We report the density of states near the Fermi level, maximum atomic spin moment and distance to the site's neighbours of 9 point defects in crystals that contain iron. Each value was calculated with rev-vdW-DF2, as implemented in VASP.

```
crystal,crystal structure,defect,DOS within 0.4 eV of the Fermi level (states/eV per atom),max. spin moment of an atom (μB),mean distance to neighbours (Å)
FeI2,CdI2 type,"Ag-doped, cell of 24 atoms",1.008,3.4,2.92
VFeN2Cl2,P-6m2,12.5% S,0.321,3.4,2.43
FeBr2,CdI2 type,25% Sb,0.755,3.3,2.80
Fe3Co,P4/mmm,25% Pd,0.783,2.6,2.54
Fe2AsI,P4mm,25% Sn,0.709,2.3,2.64
Fe2AsCl,P4mm,25% S,0.635,2.2,2.22
FeTe,Cmme,"Ga-doped, −2.4% biaxial strain in the (001) plane, cell of 32 atoms",0.860,2.0,2.60
NbFeSe4,P-6m2,"Co-doped, cell of 24 atoms",0.691,1.6,2.40
FeCuSe2,P4/nmm,12.5% Co,0.875,1.5,2.48
```

Ag-doped FeI2 has the largest distance to the site's neighbours in the table, and Fe2AsCl with 25% S has the smallest distance to the site's neighbours. Where the distance to the site's neighbours is larger, the density of states near the Fermi level is usually higher too. Compared with FeCuSe2 with 12.5% Co, FeBr2 with 25% Sb has a larger distance to the site's neighbours (2.80 Å against 2.48 Å) but a lower density of states near the Fermi level (0.755 states/eV per atom against 0.875 states/eV per atom), contrary to the trend. Fe2AsI with 25% Sn and Fe3Co with 25% Pd likewise do not follow the tendency. The distance to the site's neighbours is larger for Fe2AsI with 25% Sn (2.64 Å) than for Fe3Co with 25% Pd (2.54 Å), whereas the density of states near the Fermi level is lower for Fe2AsI with 25% Sn (0.709 states/eV per atom) than for Fe3Co with 25% Pd (0.783 states/eV per atom).